**Calculated mean nearest-neighbour distance and in-plane Young's modulus for a set of single layers that contain fluorine**

For 6 single layers that contain fluorine, mean nearest-neighbour distance and in-plane Young's modulus were calculated with MACE-MPA-0 in MACE and are tabulated below.

```
crystal,mean nearest-neighbour distance (Å),in-plane Young's modulus (N/m)
BaSr3I4F4,2.857,38.5
SrIF,2.842,43.5
BaIF,3.027,30.3
BaSrI2F2,2.886,34.1
InBiPF,2.594,36.7
Ba3SrI4F4,2.924,32.6
```

The mean nearest-neighbour distance ranges from 2.594 Å for InBiPF to 3.027 Å for BaIF. A higher in-plane Young's modulus tends to go with a smaller mean nearest-neighbour distance. One departure: BaSr3I4F4 exceeds InBiPF in in-plane Young's modulus (38.5 N/m against 36.7 N/m), while its mean nearest-neighbour distance of 2.857 Å is larger than the 2.594 Å of InBiPF.